I ran PBE calculations in CP2K for 10 point defects in crystals that contain magnesium and collected their gap between filled and empty levels and defect formation energy in the table below.

| crystal | crystal structure | defect | gap between filled and empty levels (eV) | defect formation energy (eV) |
|---|---|---|---|---|
| Mg2ZnS3 | Immm | Zn-on-S antisite (site 2 of 2), cell of 30 atoms | 0.031 | 4.68 |
| Mg2Cd3Hg3Se8 | P222 | Se interstitial, cell of 33 atoms | 0.256 | 1.36 |
| MgZnW2O8 | P2 | W vacancy (site 2 of 2), cell of 23 atoms | 0.413 | 13.20 |
| MgZn3Te4 | P-43m | Zn-on-Mg antisite, cell of 32 atoms | 1.126 | 0.61 |
| MgZnSeS | P3m1 | Se vacancy (next to 1 Mg and 3 Zn), cell of 47 atoms | 1.304 | 3.54 |
| Mg2TiGeO6 | R3 | Ge-on-Mg antisite (site 1 of 2), cell of 40 atoms | 1.350 | 4.52 |
| Mg4Te3Se | Cm | Se vacancy, cell of 31 atoms | 1.365 | 4.02 |
| Mg2Zn3S5 | R3m | S vacancy (site 5 of 5), cell of 29 atoms | 1.833 | 3.74 |
| Mg3ZnO4 | R-3m | Mg-on-Zn antisite, cell of 32 atoms | 3.193 | -2.60 |
| MgMoH2O5 | P-1 | Mg vacancy, cell of 35 atoms | 3.474 | 8.21 |

The defect formation energy ranges from -2.60 eV for the Mg-on-Zn antisite in Mg3ZnO4 to 13.20 eV for the W vacancy in MgZnW2O8. Set side by side, the gaps between filled and empty levels and defect formation energies of these crystals show no clear pattern. I treat the defects as neutral and take the energies for exchange of atoms with the pure elements.